The table below lists the change in volume per atom and density of states near the Fermi level of 10 point defects in crystals that contain nitrogen, calculated with PBEsol in VASP.

| crystal | crystal structure | defect | change in volume (%) | DOS within 0.4 eV of the Fermi level (states/eV per atom) |
|---|---|---|---|---|
| Zr2HfN3 | P-3m1 | 25% Ta | -2.07 | 0.33 |
| Zr2HfTiN4 | P2/m | 25% W, +1.2% biaxial strain in the (001) plane | -1.19 | 0.39 |
| YSc5N6 | P-3m1 | Zr-doped, cell of 36 atoms | 0.18 | 0.07 |
| HfMoN2 | P-6m2 | C-doped, cell of 36 atoms | 0.23 | 0.26 |
| Ta5NbN6 | P-62m | 5.56% C | 0.27 | 0.09 |
| ScN | rock salt | Sn-doped, cell of 32 atoms | 0.30 | 0.07 |
| HfTi3N2 | Pmn2_1 | 12.5% C | 0.76 | 0.52 |
| CrWCN | Pmm2 | 25% V | 0.83 | 0.35 |
| TaNb2N3 | Amm2 | 6.67% S | 2.85 | 0.10 |
| TiN | rock salt | P-doped, cell of 32 atoms | 3.88 | 0.42 |

No clear relation between the change in volume per atom and the density of states near the Fermi level was found in this table. A mean density of states near the Fermi level of 0.44 states/eV per atom was found for the 3 crystals that contain titanium, compared with 0.18 states/eV per atom for the remainder.